Results for crystals that contain tellurium: Sommerfeld coefficient, maximum lasting d-shell moment and maximum instantaneous d-shell moment

Calculations with PBEsol+DMFT in w2dynamics 1.1.5 on the bands of Quantum ESPRESSO 7.5 were made for 18 crystals that contain tellurium, and the Sommerfeld coefficient, maximum lasting d-shell moment and maximum instantaneous d-shell moment obtained from them are listed below. Relaxation of the crystal structures had been carried out earlier, with r2SCAN+D3(BJ). The DMFT results are for the paramagnetic state at 600 K. Unlike the other columns, the mean atomic mass was not calculated but taken from the chemical formula.

```
crystal,structure,Sommerfeld coefficient γ (mJ/(K²·mol of atoms)),max. lasting moment of a d shell (μB),mean atomic mass (u),max. instantaneous moment of a d shell (μB)
TiTe3,P2_1/m,1.0,0.038,108,1.6
NbTe2,R3m,3.0,0.303,116,1.8
VTe2,P6_3/mmc,7.0,0.796,102,2.0
TiPtTe4,P2/m,1.8,0.281,126,1.5
TiTe2,CdI2 type,1.3,0.126,101,1.5
PdTe2,CdI2 type,1.2,0.033,121,0.8
NbTe2,Pa-3,11.0,1.277,116,2.1
NbPt2Te3Se3,P3m1,1.8,0.373,123,1.8
Hf3TiTe8,R-3m,0.8,0.188,134,1.5
Ti4Te5S3,Cm,1.0,0.118,77,1.6
MoTe2,P2_1/m,0.8,0.090,117,1.8
TiTe2,P6_3/mmc,0.8,0.107,101,1.5
Hf2NbTe6,P-31m,1.8,0.407,135,1.8
PdTeSe,P3m1,1.0,0.038,104,0.9
TiTeSe,P2_1/m,0.9,0.092,85,1.5
Hf2VTe2S4,C2/m,5.3,1.750,88,2.3
ZrTiTe4,P2/m,0.9,0.131,108,1.5
HfNb2Te6,P-31m,1.7,0.252,126,1.8
```

As a tendency, the maximum lasting d-shell moment increased along with the Sommerfeld coefficient across the table. One exception was PdTe2: its Sommerfeld coefficient was larger than that of Hf3TiTe8 (1.2 mJ/(K²·mol of atoms) against 0.8 mJ/(K²·mol of atoms)), yet its maximum lasting d-shell moment, 0.033 μB, was smaller than the 0.188 μB of Hf3TiTe8. The comparison of TiTe3 with TiTe2 (P6_3/mmc) gave one more exception. In spite of the larger Sommerfeld coefficient of TiTe3, 1.0 mJ/(K²·mol of atoms) compared with 0.8 mJ/(K²·mol of atoms), its maximum lasting d-shell moment of 0.038 μB was smaller than the 0.107 μB of TiTe2 (P6_3/mmc). Splitting the table into the 8 crystals that contain titanium and the rest gave mean values of the Sommerfeld coefficient of 1.1 mJ/(K²·mol of atoms) and 3.5 mJ/(K²·mol of atoms), respectively.